This table holds calculated densities of states at the Fermi level for 7 crystals that contain nickel. The method was LDA, run in CP2K. The structures were relaxed beforehand with PBEsol. The mean atomic mass is not a calculated result. It follows directly from the formula.

| crystal | DOS at the Fermi level (states/eV per atom) | mean atomic mass (u) |
|---|---|---|
| CoNiB2 (Pmn2_1) | 0.4 | 34.81 |
| Al4CoNi3 (R3) | 0.7 | 42.87 |
| NiSi (Pnma) | 0.3 | 43.39 |
| CoNi3Si4 (R3) | 0.2 | 43.42 |
| FeNi3 (Cu3Au type) | 0.8 | 57.98 |
| CoNi3Ge4 (R3) | 0.6 | 65.69 |
| CoNi3Sn4 (R3) | 0.6 | 88.73 |

The highest density of states at the Fermi level belongs to FeNi3, with 0.8 states/eV per atom. The lowest density of states at the Fermi level belongs to CoNi3Si4, with 0.2 states/eV per atom. Do not look for a pattern between mean atomic mass and density of states at the Fermi level here. The table shows none. With 42.87 u and 43.39 u, Al4CoNi3 and NiSi are nearly level in mean atomic mass. In density of states at the Fermi level they differ clearly: 0.7 states/eV per atom against 0.3 states/eV per atom.